Computed ionisation energy, surface energy and minimum direct gap of films that contain aluminium

We compute the ionisation energy, surface energy and minimum direct gap of 12 films that contain aluminium with r2SCAN, using VASP, and collect the results in the table.

```
crystal	crystal structure	film	ionisation energy (eV)	surface energy (J/m²)	minimum direct gap (eV)
AlN(110)	zinc blende	7.8 Å	5.6	2.6	3.30
Al5GaN6(10-10)	P31m	14.1 Å	6.0	2.5	3.49
NbAlO4(010)	Pbcn	11.3 Å	7.1	1.2	3.22
Sc2AlN3(001)	I4/mmm	19.6 Å	3.1	1.1	0.53
AlGa2P3(100)	C2	17.3 Å	5.7	1.0	1.44
AlBN2(11-20)	R3m	5.7 Å	5.5	0.9	3.33
Al4AsP3(010)	Cm	3.9 Å	6.2	0.8	2.64
GaAlAs2(100)	Pmn2_1	8.0 Å	5.4	0.8	1.47
AlIn2P3(010)	Cc	10.5 Å	5.5	0.7	1.87
AlGa2Sb3(100)	I-4m2	8.8 Å	4.9	0.6	0.89
AlTlAsP(11-20)	P3m1	6.2 Å	5.4	0.5	1.08
AlGa4Sb5(100)	Imm2	4.3 Å	5.1	0.5	1.51
```

The table places Al5GaN6(10-10) at the top in minimum direct gap, with 3.49 eV, and Sc2AlN3(001) at the bottom, with 0.53 eV. A higher ionisation energy tends to go with a larger minimum direct gap in this set. An exception is Al4AsP3(010), whose ionisation energy of 6.2 eV is higher than that of AlBN2(11-20) (5.5 eV), while its minimum direct gap, 2.64 eV, is smaller than that of AlBN2(11-20), 3.33 eV. The ionisation energy barely separates AlN(110) (5.6 eV) from AlIn2P3(010) (5.5 eV), yet their minimum direct gap differs clearly, at 3.30 eV and 1.87 eV.